Computed maximum gap near the Fermi level and defect formation energy of point defects in crystals that contain sulfur

The table lists the maximum gap near the Fermi level and defect formation energy of 9 point defects in crystals that contain sulfur, calculated with r2SCAN in GPAW.

| crystal | crystal structure | defect | max. gap near the Fermi level (eV) | defect formation energy (eV) |
|---|---|---|---|---|
| Mg4CdS5 | R3m | S vacancy (site 4 of 5), cell of 29 atoms | 2.749 | 4.0 |
| Zn3SeS2 | P3m1 | Se vacancy (site 2 of 2), cell of 35 atoms | 2.010 | 3.7 |
| Li2GePbS4 | I-42m | Li vacancy, cell of 31 atoms | 2.584 | 3.6 |
| KAuS | Cmcm | Au interstitial, cell of 25 atoms | 1.421 | 2.5 |
| YTlS2 | R-3m | Cu interstitial, cell of 29 atoms | 1.756 | 2.0 |
| ZrSn2S6 | – | S vacancy (next to 2 Sn and 1 Zr), sheet, cell of 26 atoms | 0.844 | 1.9 |
| K2Sb4S7 | C2/c | S vacancy (site 1 of 4), cell of 25 atoms | 1.180 | 1.7 |
| Na3AgS2 | Ibam | S-on-Ag antisite, cell of 24 atoms | 1.966 | 1.3 |
| Ge4SnTe4S | R3m | Ge vacancy (site 1 of 4), cell of 29 atoms | 0.875 | 0.5 |

A higher defect formation energy is, in most cases, accompanied by a larger maximum gap near the Fermi level. The trend does not hold for the Au interstitial in KAuS and the S-on-Ag antisite in Na3AgS2. Although the defect formation energy of the Au interstitial in KAuS is higher (2.5 eV compared with 1.3 eV), its maximum gap near the Fermi level is smaller, at 1.421 eV against 1.966 eV. The defect formation energy is highest for the S vacancy in Mg4CdS5 (4.0 eV) and lowest for the Ge vacancy in Ge4SnTe4S (0.5 eV).